The effective hole mass and band gap reported here for 18 single layers are calculated values. They were obtained with GPAW, using GLLB-SC. The structures used here were obtained from a previous relaxation with r2SCAN.

| crystal | hole mass (mₑ) | band gap (eV) |
|---|---|---|
| Ga8Te3SeS4 | 0.2 | 2.07 |
| ZrHf3Se8 | 0.2 | 1.43 |
| ZrHf3Se6S2 | 0.2 | 1.49 |
| Al8Te4SeS3 | 0.2 | 2.27 |
| Ga8TeSe3S4 | 0.3 | 3.12 |
| ZrHf3S8 | 0.3 | 2.46 |
| GeAs | 0.4 | 2.34 |
| Ge2SeS3 | 0.4 | 0.72 |
| W2TeSe3 | 0.4 | 1.89 |
| W3MoSe6S2 | 0.5 | 2.07 |
| Mg2IBr3 | 0.6 | 6.37 |
| InF | 0.7 | 3.24 |
| Pt4Te4Se3S | 0.8 | 1.30 |
| BN | 0.8 | 7.92 |
| ScBiSb2S6 | 1.0 | 2.08 |
| ZrBr2 | 1.1 | 1.15 |
| GaInTe2 | 2.4 | 2.18 |
| GaInSe2 | 3.4 | 2.58 |

The largest band gap in the table is found for BN, at 7.92 eV, and the smallest for Ge2SeS3, at 0.72 eV. For the crystals in the table, the effective hole mass gives no clear indication of the band gap.